### Crystals that contain hydrogen: refractive index, static permittivity and minimum direct gap

We report here the refractive index, static permittivity and minimum direct gap of 7 crystals that contain hydrogen. Each value comes from a PBEsol calculation run in VASP 6.6.1.

```
crystal            long-wavelength refractive index  static relative permittivity  minimum direct gap (eV)
Mg2OsH6 (Fm-3m)                               2.284                            16                     3.24
MgH2 (rutile)                                 2.032                            11                     4.41
Mg4H7F (Amm2)                                 1.911                            10                     4.56
Cs2NaAlH6 (Fm-3m)                             1.974                             9                     2.62
RbH (rock salt)                               1.720                             8                     2.69
K2PdH4 (I4/mmm)                               1.713                             6                     2.62
NaH2N (Fddd)                                  1.630                             6                     1.88
```

There is a general tendency for the refractive index to be higher in crystals whose static permittivity is higher. Against this trend, Mg4H7F has a higher static permittivity than Cs2NaAlH6 (10 versus 9), and still the refractive index of Mg4H7F is lower: 1.911 against 1.974.

The highest refractive index in the table belongs to Mg2OsH6, at 2.284, and the lowest to NaH2N, at 1.630. The 3 crystals that contain magnesium have a mean refractive index of 2.076, the others one of 1.759.